# Crystals of space group P6_3mc and their volume per atom, density and band gap

For 9 crystals of space group P6_3mc, the table gives the volume per atom, density and band gap. These values come from calculations with r2SCAN+D3(BJ)-ATM, carried out in the unnamed code.

| crystal | volume per atom (Å³) | density (g/cm³) | band gap (eV) |
|---|---|---|---|
| MoN | 9.981 | 9.146 | 0.0 |
| Ga2InN3 | 12.649 | 6.482 | 1.0 |
| MoPBr | 19.246 | 5.948 | 0.2 |
| WSeS | 19.420 | 8.404 | 1.1 |
| WSe2 | 21.019 | 9.000 | 1.2 |
| GaS | 21.705 | 3.893 | 1.9 |
| AlS | 21.876 | 2.241 | 1.8 |
| LaAuSn | 26.009 | 9.674 | 0.0 |
| InS | 26.609 | 4.583 | 1.3 |

If we compare the density with the band gap, the one generally rises as the other falls, though not in every case. The tendency does not always hold. For WSe2 the density is 9.000 g/cm³, for MoPBr it is 5.948 g/cm³. The band gap of WSe2 is 1.2 eV, which is larger than the 0.2 eV of MoPBr. MoN and WSe2 have nearly the same density, 9.146 g/cm³ and 9.000 g/cm³, yet their band gaps differ clearly: 0.0 eV against 1.2 eV.